Calculated values of band gap and formation energy are tabulated for 7 crystals of space group Pmc2_1 that contain sulfur. The method is rev-vdW-DF2 and the program Quantum ESPRESSO.

```
crystal,band gap (eV),formation energy (eV/atom)
AgBS2,0.0,-0.242
AuBS2,0.0,-0.082
GeSnTeS,0.2,-0.258
NaBS2,0.4,-0.712
Ge4Se3S,0.8,-0.287
SrGeS2,0.9,-1.378
GePbS2,1.1,-0.522
```

There is a general tendency for the band gap to decrease as the formation energy increases. Ge4Se3S and NaBS2 go against this: Ge4Se3S has the higher formation energy (-0.287 eV/atom against -0.712 eV/atom), yet its band gap is larger (0.8 eV against 0.4 eV).